The table below lists the formation energy, minimum direct gap and effective hole mass of 12 crystals of space group Pm, all calculated with r2SCAN+D3(BJ) in VASP.

```
crystal	formation energy (eV/atom)	minimum direct gap (eV)	hole mass (mₑ)
Bi3SbTe4Se2	-0.31	0.4	0.168
GaIn3Te4	-0.43	0.6	0.183
In8Te3Se3S2	-0.58	0.7	0.229
GaIn3Se4	-0.65	0.8	0.234
In8Se7S	-0.67	0.9	0.241
GaIn3Se3S	-0.67	1.0	0.275
In4Se3S	-0.68	0.9	0.252
GaIn3S4	-0.75	1.3	0.374
W3MoTe2S6	-0.75	1.5	0.860
TaInSe2S2	-0.82	0.6	0.413
WMo3Se2S6	-0.96	1.6	0.757
Hf2Se3S	-1.65	1.1	0.293
```

Taken across the table, the crystals with the larger minimum direct gap mostly show the larger effective hole mass too. In8Se7S goes against this: its minimum direct gap is larger than that of TaInSe2S2 (0.9 eV against 0.6 eV), yet its effective hole mass is smaller (0.241 mₑ against 0.413 mₑ). Of the crystals listed, WMo3Se2S6 has the largest minimum direct gap, at 1.6 eV, whilst Bi3SbTe4Se2 has the smallest, at 0.4 eV.